## Minimum direct gap, electron affinity, ionisation energy and mean nearest-neighbour distance across films that contain aluminium

The values in this table are minimum direct gap, electron affinity, ionisation energy and mean nearest-neighbour distance for 10 films that contain aluminium, calculated in the unnamed plane-wave code at the PBE level.

| crystal | crystal structure | film | minimum direct gap (eV) | electron affinity (eV) | ionisation energy (eV) | mean nearest-neighbour distance (Å) |
|---|---|---|---|---|---|---|
| GaAlN2(11-20) | P3m1 | 7.9 Å | 2.04 | 3.64 | 5.7 | 1.872 |
| AlGaIn3As3N2(010) | Cm | 3.9 Å | 1.99 | 3.65 | 5.4 | 2.127 |
| Sc3Al2N5(100) | C2/m | 6.9 Å | 1.57 | 3.03 | 4.5 | 1.997 |
| AlInO3(11-20) | R3c | 5.2 Å | 1.52 | 4.84 | 6.4 | 1.927 |
| AlGaInAs3(010) | Imm2 | 4.2 Å | 1.35 | 3.86 | 5.2 | 2.463 |
| Al3InSb2P2(010) | Cm | 10.6 Å | 1.02 | 4.28 | 5.1 | 2.467 |
| Al2Ga2Sb3As(11-20) | R3m | 8.7 Å | 0.98 | 3.96 | 4.8 | 2.600 |
| GaAlSb2(11-20) | R3m | 13.2 Å | 0.76 | 3.98 | 4.6 | 2.680 |
| Al4SiC2(11-20) | – | 7 Å, Si at the surface | 0.57 | 3.84 | 4.1 | 2.037 |
| Al5Ga5In5Sb6As9(010) | – | 10 Å, Sb at the surface | 0.45 | 4.07 | 4.3 | 2.539 |

The minimum direct gap and the mean nearest-neighbour distance broadly run in opposite directions here. A larger minimum direct gap usually means a smaller mean nearest-neighbour distance, though not in every case. The trend does not hold everywhere. Al3InSb2P2(010) has a larger minimum direct gap than Al4SiC2(11-20) (1.02 eV vs. 0.57 eV), and still its mean nearest-neighbour distance (2.467 Å) is larger than that of Al4SiC2(11-20) (2.037 Å).